### Computed change in volume per atom and distance to the site's neighbours of selected point defects in crystals that contain gallium

For 11 point defects in crystals that contain gallium, the change in volume per atom and distance to the site's neighbours were calculated with SCAN using GPAW, and the results are given below.

```
crystal	crystal structure	defect	change in volume (%)	mean distance to neighbours (Å)
Ga2PN	P3m1	25% Si	-1.858	1.74
Ga3Ir	P4_2/mnm	25% Mn	-1.437	2.40
Ga2Cu	P4/mmm	25% Si	-1.091	2.62
Ga2AsP	R3m	12.5% Si	-0.522	2.35
GaInSb2	P3m1	25% Sn	-0.428	2.77
Zn2Al3GaO8	R-3m	Cu-doped, cell of 28 atoms	0.022	1.96
Sc2Al3GaN6	Amm2	16.7% C	2.299	2.14
Al2GaN3	P3m1	Hg-doped, cell of 24 atoms	3.100	2.19
AlGa2N3	I-4m2	Sn-doped, cell of 30 atoms	3.600	2.10
Ga3AlN4	P-43m	16.7% Sn	5.293	2.08
GaInN2	Pmn2_1	25% S	18.843	2.44
```

The change in volume per atom does not follow the distance to the site's neighbours in any clear way for these crystals.